Below are mean nearest-neighbour distance, minimum direct gap and Poisson's ratio for 12 crystals of three elements, as obtained from calculations with PBEsol in Quantum ESPRESSO.

\begin{tabular}{lrrr}
\hline
crystal & mean nearest-neighbour distance (Å) & minimum direct gap (eV) & Poisson's ratio \\
\hline
Zr2CN4 (P-3m1) & 1.725 & 2.23 & 0.408 \\
YAgS2 (R-3m) & 2.729 & 2.01 & 0.391 \\
SrCu2Se2 (I4/mmm) & 2.625 & 0.85 & 0.347 \\
NbRhSi (half-Heusler) & 2.531 & 0.77 & 0.321 \\
ScNO4 (I4\_1/amd) & 1.498 & 3.44 & 0.296 \\
Zn2BeS3 (P3m1) & 2.203 & 2.74 & 0.294 \\
ZnBeSe2 (P3m1) & 2.281 & 2.20 & 0.279 \\
GaAl3As4 (P-4m2) & 2.458 & 1.34 & 0.263 \\
NaSbSe2 (R-3m) & 2.907 & 0.88 & 0.255 \\
GaBAs2 (I-42d) & 2.183 & 0.90 & 0.210 \\
B4SbP3 (P-43m) & 2.015 & 0.83 & 0.155 \\
NaAsF6 (R-3) & 1.841 & 5.12 & 0.118 \\
\hline
\end{tabular}

In this table, Poisson's ratio and mean nearest-neighbour distance appear unrelated. Averaged over the 3 entries that contain arsenic, the Poisson's ratio is 0.197, compared with 0.305 for the rest.